Calculated values of lattice parameter b, mean nearest-neighbour distance and minimum direct gap across crystals of space group I2_12_12_1 that contain sulfur

Using r2SCAN as implemented in the unnamed plane-wave code, we computed the lattice parameter b, mean nearest-neighbour distance and minimum direct gap of 6 crystals of space group I2_12_12_1 that contain sulfur. The table below summarizes these values. The column for mean atomic mass is derived from each formula and does not depend on the calculations.

| crystal | b (Å) | mean atomic mass (u) | mean nearest-neighbour distance (Å) | minimum direct gap (eV) |
|---|---|---|---|---|
| LiGaSeS | 5.7870 | 46.92 | 2.36 | 3.1 |
| LiInSeS | 5.9071 | 58.20 | 2.48 | 2.4 |
| AlAgSeS | 5.9588 | 61.47 | 2.37 | 2.2 |
| AlCuSeS | 5.4451 | 50.39 | 2.31 | 1.8 |
| AlAuSeS | 5.8595 | 83.75 | 2.35 | 1.6 |
| Zn2HgS3 | 6.6214 | 71.25 | 2.41 | 1.1 |

In general, the mean nearest-neighbour distance is larger where the lattice parameter b is larger, although the trend is not strict. An exception is AlAgSeS: its lattice parameter b is larger than that of LiInSeS (5.9588 Å against 5.9071 Å), yet its mean nearest-neighbour distance is smaller (2.37 Å against 2.48 Å).